Calculations with PET-OMat-S in UPET were carried out for 10 point defects in crystals that contain hafnium. The resulting change in volume per atom, substitution energy and distance to the site's neighbours are summarized in the table.

| crystal | crystal structure | defect | change in volume (%) | substitution energy (eV) | mean distance to neighbours (Å) |
|---|---|---|---|---|---|
| HfTi3N4 | Cmmm | Bi-doped, cell of 32 atoms | 4.4 | 8.029 | 2.36 |
| HfC | rock salt | Na-doped, cell of 32 atoms | 0.7 | 6.902 | 2.44 |
| Zr3HfC3N | R3m | Na-doped, cell of 32 atoms | 0.5 | 4.918 | 2.42 |
| Zr2HfN3 | I4/mmm | W-doped, cell of 30 atoms | -1.0 | 3.772 | 2.29 |
| HfGaNi | P-62m | Li-doped, cell of 27 atoms | -0.3 | 1.176 | 2.58 |
| HfP | P6_3/mmc | C-doped, cell of 32 atoms | -1.8 | 0.902 | 2.36 |
| HfTaC2 | R-3m | Nb-doped, cell of 28 atoms | 0.1 | 0.313 | 2.27 |
| Hf5VC2N4 | Cm | Ti-doped, cell of 36 atoms | -0.6 | 0.234 | 2.23 |
| HfCoSi | half-Heusler | W-doped, cell of 24 atoms | -1.9 | -0.085 | 2.39 |
| Hf3Ru2 | P6_3/m | Co-doped, cell of 30 atoms | -1.2 | -0.426 | 2.25 |

Crystals with a larger change in volume per atom tend to have a higher substitution energy as well. Counter to the trend, Nb-doped HfTaC2 shows a substitution energy of 0.313 eV, which is lower than the 3.772 eV found for W-doped Zr2HfN3, even though Nb-doped HfTaC2 has the larger change in volume per atom (0.1 % against -1.0 %). In the comparison of Ti-doped Hf5VC2N4 with C-doped HfP, a similar deviation is observed. The larger change in volume per atom is found for Ti-doped Hf5VC2N4, with -0.6 % against -1.8 %, while the substitution energy of Ti-doped Hf5VC2N4, 0.234 eV, is lower than the 0.902 eV calculated for C-doped HfP. The change in volume per atom is largest for Bi-doped HfTi3N4 (4.4 %) and smallest for W-doped HfCoSi (-1.9 %). Only neutral defects are considered, with energies referred to the pure elements as the source and sink of atoms.